Nitrogen-doped crystals: maximum atomic spin moment and gap between filled and empty levels

The table below lists the maximum atomic spin moment and gap between filled and empty levels of 9 nitrogen-doped crystals, as calculated with PBE0@PBE in GPAW. All structures entered the calculations in the form obtained from an earlier relaxation with PBE.

```
crystal    crystal structure                                                              defect  max. spin moment of an atom (μB)  gap between filled and empty levels (eV)
Mg2C2S3O3                 C2                                           N-doped, cell of 30 atoms                             0.189                                     2.129
ZrO2                    Ccce  N-doped, −3.6% biaxial strain in the (110) plane, cell of 24 atoms                             0.225                                     2.447
KTaO3                 P4/mmm    N-doped, −1% biaxial strain in the (001) plane, cell of 30 atoms                             0.241                                     2.455
ZnBe3O4                 Amm2                                           N-doped, cell of 32 atoms                             0.258                                     3.414
Al2O3                   R-3c                                           N-doped, cell of 40 atoms                             0.267                                     3.607
La2O3                  P-3m1                                           N-doped, cell of 30 atoms                             0.275                                     2.656
SiSn3O8                 Cmmm                                           N-doped, cell of 24 atoms                             0.306                                     3.395
GeO2                  P3_121                                           N-doped, cell of 27 atoms                             0.309                                     3.903
SnO2                P4_2/mnm                                           N-doped, cell of 24 atoms                             0.311                                     3.108
```

- Of the crystals in the table, N-doped SnO2 has the largest maximum atomic spin moment, at 0.311 μB, and N-doped Mg2C2S3O3 the smallest, at 0.189 μB.
- A larger gap between filled and empty levels is generally accompanied by a larger maximum atomic spin moment in this table.
- Consider, as a counterexample, N-doped Al2O3 and N-doped SnO2. The gap between filled and empty levels is 3.607 eV for N-doped Al2O3 and 3.108 eV for N-doped SnO2, whereas the maximum atomic spin moment is 0.267 μB and 0.311 μB, so the maximum atomic spin moment of N-doped Al2O3 is smaller despite its larger gap between filled and empty levels.
- Consider, too, N-doped ZnBe3O4 and N-doped La2O3. Here N-doped ZnBe3O4 has the larger gap between filled and empty levels, 3.414 eV against 2.656 eV, while its maximum atomic spin moment of 0.258 μB is smaller than that of N-doped La2O3 (0.275 μB).